### Table of volumes per atom for crystals of two elements

The following 11 crystals of two elements were calculated with PET-OMat-S. The program was UPET. The table shows their volumes per atom. Unlike the other columns, the mean atomic mass requires no calculation. The formula determines it.

```
crystal           volume per atom (Å³)  mean atomic mass (u)
Tl3Au (Pm-3n)                     28.3                202.53
Mg3In (P6_3/mmc)                  22.6                 46.93
Si13Ge (Cm)                       20.6                 31.27
AlAg7 (Fm-3m)                     17.5                 97.76
RuMo3 (P2_1/m)                    15.5                 97.23
LiMn (CsCl type)                  14.6                 30.94
Os3Si (Fm-3m)                     14.2                149.69
HgO (CsCl type)                   13.9                108.29
BAs (NiAs type)                   12.7                 42.87
FeNi3 (P2/m)                      11.0                 57.98
WB2 (R-3m)                         9.2                 68.49
```

The table gives no sign of a clear link between the mean atomic mass and the volume per atom. The volume per atom reaches its maximum for Tl3Au and its minimum for WB2. The two values are 28.3 Å³ and 9.2 Å³.